Here are the calculated density and volume per atom of 16 crystals that contain selenium. Method: PET-OMAD-S, run in UPET 0.3.1. Mean atomic masses come from the formulas, not from the calculations.

| crystal | structure | mean atomic mass (u) | density (g/cm³) | volume per atom (Å³) |
|---|---|---|---|---|
| Pb4TeSeS2 | Cmmm | 137.4 | 8.020 | 28.458 |
| SnPb3Se4 | Pmm2 | 132.0 | 7.833 | 27.989 |
| AgSbTeSe | R3m | 109.1 | 7.315 | 24.756 |
| LaCuSeO | P4/nmm | 74.4 | 7.037 | 17.545 |
| NiSe | wurtzite | 68.8 | 6.388 | 17.894 |
| HfZnCu2Se4 | I-4 | 85.9 | 6.374 | 22.367 |
| Cd3HgSe4 | P3m1 | 106.7 | 6.258 | 28.316 |
| GeSn2TeSe3 | Cm | 96.4 | 6.138 | 26.070 |
| MgHgSe2 | R3m | 95.7 | 5.792 | 27.439 |
| ZnCd2Te2Se | P3m1 | 104.1 | 5.742 | 30.095 |
| AlGaAg2Se4 | I-4 | 78.5 | 5.393 | 24.184 |
| Zn2Cd3TeSeS3 | P1 | 77.1 | 5.207 | 24.581 |
| MgZn3Se4 | P3m1 | 67.0 | 4.784 | 23.269 |
| Mg2Cd2Te3Se | Fmm2 | 91.9 | 4.767 | 32.011 |
| NaLiGa2Se4 | C222_1 | 60.7 | 3.959 | 25.442 |
| Mg6Cd2SeS7 | Cm | 42.1 | 2.974 | 23.523 |

In most cases, the crystal with the higher mean atomic mass also has the higher density. The trend fails for ZnCd2Te2Se and LaCuSeO. ZnCd2Te2Se has the higher mean atomic mass of the two, 104.1 u against 74.4 u. Still, its density is lower, at 5.742 g/cm³ against 7.037 g/cm³. Why is ZnCd2Te2Se less dense than LaCuSeO when its atoms are heavier? Its atoms take up more room: 30.095 Å³ per atom against 17.545 Å³. Density is mean atomic mass over volume per atom. Mg2Cd2Te3Se and NiSe are also an exception. Mg2Cd2Te3Se has the higher mean atomic mass (91.9 u against 68.8 u), but its density is lower: 4.767 g/cm³ against 6.388 g/cm³. Mg2Cd2Te3Se has heavier atoms but is less dense than NiSe. The reason is that its atoms take up more room: 32.011 Å³ per atom against 17.894 Å³. Density is mean atomic mass over volume per atom. Crystals that contain magnesium (4 of them) average 4.579 g/cm³ in density, the rest 6.305 g/cm³. The highest density is found for Pb4TeSeS2 (8.020 g/cm³), the lowest density for Mg6Cd2SeS7 (2.974 g/cm³).